None of the values in this table are measured. The maximum shift of a host atom and density of states near the Fermi level of these 9 point defects in crystals that contain selenium come from PBE+D3(BJ) calculations carried out in VASP 6.6.1.

\begin{tabular}{lrrrr}
\hline
crystal & crystal structure & defect & max. shift of a host atom (Å) & DOS within 0.4 eV of the Fermi level (states/eV per atom) \\
\hline
Hf2TaSeS5 & P3m1 & S vacancy (site 2 of 5), cell of 35 atoms & 0.030 & 0.4 \\
Pt3Se5S & P3m1 & Pt-on-S antisite, cell of 36 atoms & 0.116 & 0.2 \\
ZrTeSe & P-6m2 & Te-on-Se antisite, cell of 24 atoms & 0.127 & 0.5 \\
PtTeSe & P3m1 & F interstitial, cell of 28 atoms & 0.213 & 0.3 \\
Ta2Se & P4/nmm & B interstitial, cell of 25 atoms & 0.358 & 0.6 \\
TaSnSe4 & P2/m & Sn interstitial, cell of 25 atoms & 0.401 & 0.3 \\
PtSeS & P-3m1 & S interstitial, cell of 25 atoms & 0.729 & 0.2 \\
TaW3Se8 & Pmm2 & W interstitial, cell of 25 atoms & 1.022 & 0.2 \\
NbSeS & P-6m2 & S interstitial, cell of 37 atoms & 2.045 & 0.5 \\
\hline
\end{tabular}

Of all the crystals listed, the S interstitial in NbSeS has the largest maximum shift of a host atom (2.045 Å) and the S vacancy in Hf2TaSeS5 the smallest (0.030 Å). If you look for a link between density of states near the Fermi level and maximum shift of a host atom in these data, you will not find a clear one.